For this sheet I ran PET-OMat-S calculations in UPET on 8 crystals that contain copper. The table gives the resulting formation energy and mean nearest-neighbour distance.

| crystal | structure | formation energy (eV/atom) | mean nearest-neighbour distance (Å) |
|---|---|---|---|
| In2Cu | CdI2 type | 0.10 | 2.7641 |
| Mn2FeCuSb2 | R3m | 0.05 | 2.5419 |
| CuSnP2 | I-42d | -0.03 | 2.3524 |
| CuPd2Sn | P-6m2 | -0.18 | 2.6311 |
| Al6CuRu | P-6m2 | -0.26 | 2.5126 |
| In2CuAgSe2S2 | P-4 | -0.44 | 2.4544 |
| ScCr2CuS4 | P4/mmm | -0.61 | 2.3458 |
| CeCuSb2 | P4/nmm | -0.65 | 2.9266 |

The mean nearest-neighbour distance ranges from 2.3458 Å for ScCr2CuS4 up to 2.9266 Å for CeCuSb2. I looked for a connection between the formation energy and the mean nearest-neighbour distance but see none that is clear.